The change in volume per atom and distance to the site's neighbours given below were computed for 10 point defects in crystals that contain selenium at the MACE-MPA-0 level, with MACE 0.3.16 used for all runs.

```
crystal,crystal structure,defect,change in volume (%),mean distance to neighbours (Å)
Sn4PbSe5,I4/mmm,20% Cl,1.91,3.14
Rh3Se8,R-3,"Ga-doped, cell of 33 atoms",1.36,2.64
SnSe,rock salt,"Sb-doped, cell of 32 atoms",0.59,2.98
ScCuSe2,I-42d,12.5% Cd,0.31,2.66
Zn4Se3S,Cm,8.33% As,0.28,2.41
Ga2CuAgTe2Se2,C2,25% Zn,-0.18,2.57
InAgSe2,R-3m,"Cd-doped, cell of 28 atoms",-0.24,2.87
ZnSe,wurtzite,"8.33% Al, +2% biaxial strain in the (0001) plane",-0.47,2.46
Pb2SeS,Pm,25% As,-1.22,3.01
In2TeSe,R-3m,14.3% P,-1.85,2.81
```

In this set of crystals, distance to the site's neighbours and change in volume per atom do not appear to be related in any clear way. Of all entries, Sn4PbSe5 with 20% Cl has the largest change in volume per atom, at 1.91 %, while In2TeSe with 14.3% P has the smallest change in volume per atom, at −1.85 %.